Computed Poisson's ratio, minimum optical phonon frequency, Debye temperature and volume per atom of crystals of space group Pmm2

The table below holds calculated values of Poisson's ratio, minimum optical phonon frequency, Debye temperature and volume per atom for 13 crystals of space group Pmm2. All of them come from PET-OMat-S runs in UPET.

| crystal | Poisson's ratio | min. optical phonon at Γ (cm⁻¹) | elastic Debye temperature (K) | volume per atom (Å³) |
|---|---|---|---|---|
| ErZrHf2 | 0.2190 | 76.5 | 263.3 | 24.16 |
| Hf3Nb5N8 | 0.2745 | 95.1 | 577.8 | 11.19 |
| MnCo2Ni4Pt | 0.2860 | 117.2 | 412.1 | 11.69 |
| MnFe2Co3Ni6 | 0.2895 | 114.5 | 473.5 | 11.07 |
| NbFePb2O6 | 0.3101 | 35.4 | 242.9 | 14.53 |
| Ru5Mo3 | 0.3142 | 88.6 | 430.5 | 14.50 |
| NiCuSnBi | 0.3155 | 50.5 | 232.5 | 19.48 |
| HfTiCuAs3 | 0.3362 | 65.2 | 285.1 | 17.32 |
| NiW | 0.3619 | 52.7 | 313.9 | 13.50 |
| Ni3Cu3Si2 | 0.3630 | 114.9 | 391.1 | 11.27 |
| TiAlAg6 | 0.3731 | 58.0 | 228.1 | 17.19 |
| Mg2InAu | 0.3814 | 42.8 | 170.0 | 20.98 |
| TiGa2InSb4 | 0.3843 | 26.3 | 150.2 | 32.19 |

In most pairs of crystals, the one with the higher Poisson's ratio has the lower Debye temperature. Compare Ru5Mo3 with ErZrHf2: Ru5Mo3 has the higher Poisson's ratio (0.3142 versus 0.2190) but the higher Debye temperature (430.5 K versus 263.3 K). Of the crystals, 3 contain hafnium. Their mean Poisson's ratio is 0.2766, compared with 0.3379 for the rest.